**Minimum optical phonon frequency, Young's modulus and maximum zone-centre phonon frequency without LO shift of crystals that contain indium**

This table gives calculated minimum optical phonon frequency, Young's modulus and maximum zone-centre phonon frequency without LO shift for 7 crystals that contain indium. The method is PBE, and the calculations were done in ABINIT.

```
crystal	structure	min. optical phonon at Γ (cm⁻¹)	Young's modulus (GPa)	max. phonon at Γ, no LO shift (cm⁻¹)
YSc2InN4	P2/m	108.64	284	596
ScInN2	R-3m	124.11	252	564
YScInN3	P3m1	98.04	239	573
ScAl2InN4	P3m1	84.66	185	771
AlGaInP3	P3m1	67.47	104	422
AlInAu	half-Heusler	139.97	63	180
AlInHg	half-Heusler	109.43	12	140
```

Where the maximum zone-centre phonon frequency without LO shift is higher, the Young's modulus is mostly higher too. Compare ScAl2InN4 with ScInN2. With 771 cm⁻¹ against 564 cm⁻¹, ScAl2InN4 has the higher maximum zone-centre phonon frequency without LO shift. Its Young's modulus, however, is lower, at 185 GPa against 252 GPa. The mean Young's modulus is 240 GPa for the 4 crystals that contain scandium and 60 GPa for all others. The Young's modulus is highest for YSc2InN4, at 284 GPa, and lowest for AlInHg, at 12 GPa.